Here are calculated values for 16 crystals of space group R-3m, covering maximum atomic spin moment, formation energy and volume per atom, obtained with PBE+U using VASP.

\begin{tabular}{lrrr}
\hline
crystal & max. spin moment of an atom (μB) & formation energy (eV/atom) & volume per atom (Å³) \\
\hline
BaTa2V2O11 & 0.00 & -3.035 & 16.28 \\
Rb4CdNi3F12 & 1.83 & -2.663 & 16.29 \\
NiAg5F8 & 1.84 & -1.475 & 16.49 \\
VAl2Co3O8 & 2.71 & -2.297 & 10.24 \\
Rb2SrCo2F8 & 2.74 & -2.914 & 18.56 \\
K2ZrCo3F12 & 2.79 & -2.990 & 17.27 \\
Na2HfCr3O8 & 2.81 & -2.531 & 12.14 \\
Ba6Cr2W3O18 & 2.89 & -2.825 & 14.01 \\
CrAg5F8 & 2.93 & -1.721 & 17.27 \\
Rb2MnNi3F12 & 3.08 & -2.588 & 15.39 \\
Li2Mn3NiO8 & 3.16 & -1.952 & 10.21 \\
Li2Mn3RhO8 & 3.57 & -1.925 & 10.62 \\
Li5FeNi4O10 & 4.27 & -1.594 & 8.85 \\
Zn2Fe3NiO8 & 4.27 & -1.620 & 10.95 \\
EuFe6Co6C6 & 6.68 & 0.087 & 9.69 \\
GdCo12Si6 & 6.95 & -0.363 & 12.58 \\
\hline
\end{tabular}

EuFe6Co6C6 has the highest formation energy in the table at 0.087 eV/atom, while BaTa2V2O11 has the lowest at -3.035 eV/atom. On the whole, a larger maximum atomic spin moment goes along with a higher formation energy in this set. This does not hold for Rb2MnNi3F12 and NiAg5F8: the maximum atomic spin moment of Rb2MnNi3F12 is larger (3.08 μB compared with 1.84 μB), but its formation energy is lower, -2.588 eV/atom against -1.475 eV/atom. Averaged over the 3 entries that contain iron, the formation energy is -1.042 eV/atom, while the remaining crystals average -2.252 eV/atom.